Heat capacity at 300 K, elastic constant C11 and bulk modulus across a set of crystals of space group I4/mmm

What follows is a table of 15 crystals of space group I4/mmm together with their heat capacity at 300 K, elastic constant C11 and bulk modulus. The values are not measured but calculated, using PET-OMAD-S as implemented in UPET.

```json
[
  {"crystal": "Ca2Bi", "isobaric heat capacity at 300 K (J/(K·mol of atoms))": 25, "C11 (GPa)": 57.6, "bulk modulus (GPa)": 32.16},
  {"crystal": "SrAl4", "isobaric heat capacity at 300 K (J/(K·mol of atoms))": 23, "C11 (GPa)": 71.1, "bulk modulus (GPa)": 51.89},
  {"crystal": "BaZn2Si2", "isobaric heat capacity at 300 K (J/(K·mol of atoms))": 24, "C11 (GPa)": 111.3, "bulk modulus (GPa)": 66.26},
  {"crystal": "BaO2", "isobaric heat capacity at 300 K (J/(K·mol of atoms))": 23, "C11 (GPa)": 137.5, "bulk modulus (GPa)": 76.40},
  {"crystal": "AuPdSn", "isobaric heat capacity at 300 K (J/(K·mol of atoms))": 25, "C11 (GPa)": 139.6, "bulk modulus (GPa)": 118.55},
  {"crystal": "KRh2P2", "isobaric heat capacity at 300 K (J/(K·mol of atoms))": 23, "C11 (GPa)": 147.5, "bulk modulus (GPa)": 54.87},
  {"crystal": "CaNi2As2", "isobaric heat capacity at 300 K (J/(K·mol of atoms))": 25, "C11 (GPa)": 170.7, "bulk modulus (GPa)": 92.54},
  {"crystal": "YC2", "isobaric heat capacity at 300 K (J/(K·mol of atoms))": 19, "C11 (GPa)": 187.6, "bulk modulus (GPa)": 120.67},
  {"crystal": "SrFe2P2", "isobaric heat capacity at 300 K (J/(K·mol of atoms))": 22, "C11 (GPa)": 216.3, "bulk modulus (GPa)": 89.91},
  {"crystal": "VAl3", "isobaric heat capacity at 300 K (J/(K·mol of atoms))": 22, "C11 (GPa)": 217.0, "bulk modulus (GPa)": 115.67},
  {"crystal": "ZrCo2Si2", "isobaric heat capacity at 300 K (J/(K·mol of atoms))": 21, "C11 (GPa)": 292.4, "bulk modulus (GPa)": 181.98},
  {"crystal": "LaIr2Si2", "isobaric heat capacity at 300 K (J/(K·mol of atoms))": 23, "C11 (GPa)": 294.5, "bulk modulus (GPa)": 154.02},
  {"crystal": "NbNi3", "isobaric heat capacity at 300 K (J/(K·mol of atoms))": 24, "C11 (GPa)": 305.6, "bulk modulus (GPa)": 211.36},
  {"crystal": "ZrHf2C3", "isobaric heat capacity at 300 K (J/(K·mol of atoms))": 19, "C11 (GPa)": 419.5, "bulk modulus (GPa)": 223.45},
  {"crystal": "Sc2AlN3", "isobaric heat capacity at 300 K (J/(K·mol of atoms))": 19, "C11 (GPa)": 433.2, "bulk modulus (GPa)": 207.96}
]
```

The elastic constant C11 broadly follows the bulk modulus, so that crystals whose bulk modulus is higher tend to have an elastic constant C11 that is higher too. A departure from this tendency is seen for AuPdSn and SrFe2P2. Of the two, AuPdSn has the higher bulk modulus, 118.55 GPa compared with 89.91 GPa, whereas its elastic constant C11, 139.6 GPa, is lower than the 216.3 GPa of SrFe2P2. The highest elastic constant C11 in the table belongs to Sc2AlN3 and the lowest to Ca2Bi, the two values being 433.2 GPa and 57.6 GPa.